The following table summarizes the maximum zone-centre phonon frequency without LO shift and Young's modulus calculated for 10 crystals of space group Cm, where every calculation used EAM in LAMMPS 22 Jul 2025.

| crystal | max. phonon at Γ, no LO shift (cm⁻¹) | Young's modulus (GPa) |
|---|---|---|
| CoNiPt2 | 254.5 | 159.72 |
| TaW3Mo3 | 253.2 | 330.42 |
| Cu4AgPt | 239.4 | 77.70 |
| Fe2Co3Ni | 320.1 | 144.17 |
| Co3Ni3Pd4 | 267.4 | 122.60 |
| Fe3Co2Ni2 | 298.3 | 135.15 |
| Ti2TaCo3 | 333.6 | 120.30 |
| CoNiCu | 300.0 | 172.80 |
| CoNiPd2 | 255.9 | 141.09 |
| Al5CoPt | 315.9 | 116.34 |

No systematic connection between the maximum zone-centre phonon frequency without LO shift and the Young's modulus is apparent in these data. The maximum zone-centre phonon frequency without LO shift is highest for Ti2TaCo3 (333.6 cm⁻¹) and lowest for Cu4AgPt (239.4 cm⁻¹).